This entry records calculated longitudinal speed of sound and shear modulus for 19 crystals of space group R-3m. All values were obtained with PBE as implemented in GPAW.

| crystal | longitudinal speed of sound (km/s) | shear modulus (GPa) |
|---|---|---|
| CsRbH2 | 2.6 | 7.6 |
| CsRbF2 | 3.0 | 11.1 |
| Pb2TeSe | 3.1 | 25.6 |
| CsNaF2 | 3.2 | 10.2 |
| AgAu | 3.2 | 25.2 |
| CdPbSe2 | 3.3 | 21.3 |
| SnPbSe2 | 3.5 | 28.3 |
| AuPt | 3.6 | 45.0 |
| AlGa | 4.1 | 12.1 |
| Ge2TeSe | 4.3 | 42.8 |
| GaAs | 4.6 | 36.9 |
| KYS2 | 5.1 | 27.9 |
| NaYS2 | 5.1 | 29.4 |
| LiYS2 | 5.2 | 28.4 |
| Li4SeS | 5.8 | 29.0 |
| AlNi | 6.4 | 62.3 |
| TaNb2B6 | 8.2 | 209.2 |
| Y2MgB6 | 8.7 | 130.1 |
| Ti2MoB6 | 10.3 | 234.4 |

On the whole, the shear modulus is higher where the longitudinal speed of sound is higher, though the tendency is not strict. Comparing LiYS2 with AuPt gives a counterexample. The longitudinal speed of sound is higher for LiYS2 (5.2 km/s against 3.6 km/s), while the shear modulus is lower (28.4 GPa against 45.0 GPa). Along LiYS2 28.4 GPa, NaYS2 29.4 GPa, KYS2 27.9 GPa, where a single element moves down its group, the shear modulus rises at some steps and falls at others.